The electron affinity, band gap and ionisation energy of films that contain arsenic

Using GPAW, the electron affinity, band gap and ionisation energy of 17 films that contain arsenic were calculated with HSE06@PBE. The results are set out in the table below. The calculations use structures that had previously been relaxed with r2SCAN.

\begin{tabular}{lrrrrr}
\hline
crystal & crystal structure & film & electron affinity (eV) & band gap (eV) & ionisation energy (eV) \\
\hline
BaCd2As2(10-11) & P-3m1 & 6.9 Å & 3.4 & 1.069 & 4.495 \\
BeSiAs2(110) & I-42d & 11.3 Å & 4.5 & 1.083 & 5.536 \\
Ga2AsP(11-20) & R3m & 5.9 Å & 4.6 & 0.962 & 5.594 \\
Ga6SbAs5(10-10) & P31m & 12.1 Å & 3.6 & 1.585 & 5.225 \\
RbAsF6(11-20) & R-3 & 3.8 Å & 2.7 & 8.326 & 11.024 \\
AlGa2Sb2As(010) & Imm2 & 8.6 Å & 3.7 & 1.289 & 4.966 \\
Ga6As5P(010) & Cm & 17.9 Å & 3.8 & 1.514 & 5.287 \\
AlGaSbAs(11-20) & P3m1 & 6.3 Å & 4.4 & 1.018 & 5.399 \\
Al3As2P(100) & I-4m2 & 10.0 Å & 4.3 & 1.538 & 5.832 \\
Al4GaSb4As(010) & Cm & 6.5 Å & 4.6 & 0.654 & 5.279 \\
Al2B3As5(100) & C2 & 16.5 Å & 3.4 & 1.473 & 4.921 \\
MgBe2As2(11-20) & P-3m1 & 7.5 Å & 3.4 & 1.728 & 5.122 \\
Al5SbAs3P(010) & Cm & 4.1 Å & 3.4 & 2.619 & 6.054 \\
AlIn2Sb2As(010) & Imm2 & 19.8 Å & 4.0 & 0.826 & 4.826 \\
AlAs(001) & Pa-3 & 13.9 Å & 3.9 & 1.734 & 5.652 \\
Al2Ga2AsP3(010) & Cm & 3.9 Å & 3.4 & 2.761 & 6.190 \\
YAsO4(001) & I4\_1/a & 8.4 Å & 2.9 & 5.788 & 8.678 \\
\hline
\end{tabular}

On the whole, the band gap is smaller where the electron affinity is larger, though the tendency is not without exceptions. Not every pair fits, however. For AlAs(001) and BaCd2As2(10-11) the electron affinity is 3.9 eV and 3.4 eV, and the band gap is 1.734 eV and 1.069 eV, so the larger electron affinity here goes with the larger band gap. Another counter-example is provided by BeSiAs2(110) and AlIn2Sb2As(010). Of the two, BeSiAs2(110) has the larger electron affinity (4.5 eV against 4.0 eV), but its band gap (1.083 eV) is larger than that of AlIn2Sb2As(010) (0.826 eV).